This section turns to 14 crystals of three elements, whose formation energy, density and Poisson's ratio were computed with MACE-MPA-0 as implemented in MACE 0.3.16 and are listed in the table that follows.

| crystal | formation energy (eV/atom) | density (g/cm³) | Poisson's ratio |
|---|---|---|---|
| Ta2Nb4C3 (Cm) | -0.565 | 10.2 | 0.326 |
| TiTaMo2 (P4mm) | -0.085 | 10.5 | 0.358 |
| Ti2SiGe (Pmc2_1) | -0.665 | 5.3 | 0.270 |
| SnSiO4 (C222_1) | -2.217 | 3.3 | 0.116 |
| Be3B2O6 (P4_2/mnm) | -2.493 | 3.1 | 0.264 |
| ScNbNi2 (Pm) | -0.295 | 6.9 | 0.393 |
| LuNbO4 (Pmc2_1) | -3.192 | 7.5 | 0.296 |
| AlIn2N3 (Cmc2_1) | -0.427 | 5.9 | 0.290 |
| MoSiAs (P4/nmm) | -0.313 | 7.1 | 0.308 |
| SrGa2O4 (Cc) | -2.381 | 4.6 | 0.266 |
| Al2CuPt (P2_1) | -0.660 | 9.2 | 0.347 |
| AlB5O (C2/m) | -0.548 | 2.7 | 0.306 |
| ScTiPt2 (Amm2) | -1.027 | 11.6 | 0.383 |
| MgSnN2 (P3m1) | -0.302 | 4.9 | 0.301 |

Of all the crystals listed, ScNbNi2 shows the highest Poisson's ratio (0.393), while the lowest Poisson's ratio belongs to SnSiO4 (0.116). In most cases, a crystal whose Poisson's ratio is higher than that of another also has the higher density of the two, though some pairs depart from this pattern. ScNbNi2 runs against this tendency: its Poisson's ratio of 0.393 is higher than that of Ta2Nb4C3 (0.326), yet its density, 6.9 g/cm³, is lower than the 10.2 g/cm³ found for Ta2Nb4C3. MoSiAs and AlB5O have nearly the same Poisson's ratio, 0.308 and 0.306, yet their values of density differ clearly, at 7.1 g/cm³ and 2.7 g/cm³. Averaging the Poisson's ratio separately gives 0.231 for the 3 crystals that contain silicon and 0.321 for the rest of the table.